Transverse speed of sound and mean nearest-neighbour distance of crystals that contain thorium

I calculated the transverse speed of sound and mean nearest-neighbour distance of 11 crystals that contain thorium with PBEsol, using the unnamed plane-wave code, and collected the results in the following table.

| crystal | transverse speed of sound (km/s) | mean nearest-neighbour distance (Å) |
|---|---|---|
| ThWB4 (Cmmm) | 4.255 | 2.0508 |
| ThZr2O6 (P-31m) | 3.210 | 2.1211 |
| ThIn4C4 (I4/m) | 2.535 | 2.2701 |
| ThOs2Ge2 (I4/mmm) | 2.382 | 2.6149 |
| ThSi2 (P6/mmm) | 2.554 | 2.6197 |
| ThAl2Pt (Cmcm) | 2.066 | 2.7753 |
| ThGa (Cmcm) | 2.091 | 2.8404 |
| ThAg2 (P6/mmm) | 1.903 | 2.9287 |
| ThAu (Cmcm) | 1.339 | 2.9755 |
| Th2SiGeTe2 (P4/mmm) | 2.397 | 3.0462 |
| ThBi2 (P4/nmm) | 1.600 | 3.2403 |

The transverse speed of sound ranged from 1.339 km/s for ThAu to 4.255 km/s for ThWB4. Crystals with a larger mean nearest-neighbour distance tended to have a lower transverse speed of sound. This did not hold for Th2SiGeTe2 and ThAl2Pt. The mean nearest-neighbour distance of Th2SiGeTe2 was larger, 3.0462 Å against 2.7753 Å, yet its transverse speed of sound was higher, 2.397 km/s against 2.066 km/s.